Below are the density and maximum zone-centre phonon frequency without LO shift of 10 crystals that contain barium. The values come from PET-OMAD-S calculations done in UPET 0.3.1, not from measurement. The calculations do not establish that all of these crystals can be made, and a few of them exist only on paper.

```
crystal     structure  density (g/cm³)  max. phonon at Γ, no LO shift (cm⁻¹)
BaHg2As2       I4/mmm              8.9                                 114.6
BaAuSF         P4/nmm              8.0                                 272.7
BaSrPd4As4       C2/m              7.9                                 198.2
BaAgSb       P6_3/mmc              6.7                                 147.5
Ba2SnO4        I4/mmm              6.7                                 591.9
BaSrHgP2         P3m1              5.8                                 238.1
BaSrHf2S6       P-6m2              5.4                                 366.4
BaAlSi          P-6m2              4.0                                 403.8
BaC2             C2/m              3.9                                1845.0
BaMoS4         I4_1/a              3.7                                 494.5
```

In most cases, the crystal with the higher density has the lower maximum zone-centre phonon frequency without LO shift. An example that does not fit is BaAuSF, whose density (8.0 g/cm³) is higher than that of BaAgSb (6.7 g/cm³), although its maximum zone-centre phonon frequency without LO shift (272.7 cm⁻¹) is higher than that of BaAgSb (147.5 cm⁻¹).